## Elastic constant C33, maximum zone-centre phonon frequency without LO shift and lattice parameter a of crystals of space group R3m

For 8 crystals of space group R3m, the following table gives the elastic constant C33, maximum zone-centre phonon frequency without LO shift and lattice parameter a as calculated with PBE+D3 in CP2K.

| crystal | C33 (GPa) | max. phonon at Γ, no LO shift (cm⁻¹) | a (Å) |
|---|---|---|---|
| Al2PN | 284.16 | 639 | 3.464 |
| AuSbSeS | 160.52 | 379 | 4.121 |
| Ga3In2As4P | 120.97 | 346 | 4.138 |
| Sb2Te2S | 45.98 | 205 | 4.222 |
| In2SeS | 34.56 | 262 | 3.990 |
| In2TeSe | 28.71 | 207 | 4.237 |
| HgPbSe2 | 27.77 | 172 | 4.352 |
| BiSbTe2Se | 21.90 | 173 | 4.306 |

- The maximum zone-centre phonon frequency without LO shift and the elastic constant C33 mostly go up together in this table: a higher maximum zone-centre phonon frequency without LO shift usually comes with a higher elastic constant C33.
- Not every crystal fits, though. In2SeS has a higher maximum zone-centre phonon frequency without LO shift than Sb2Te2S (262 cm⁻¹ against 205 cm⁻¹), yet a lower elastic constant C33 (34.56 GPa against 45.98 GPa).
- No crystal here goes above the elastic constant C33 of Al2PN, which is 284.16 GPa, or below that of BiSbTe2Se, which is 21.90 GPa.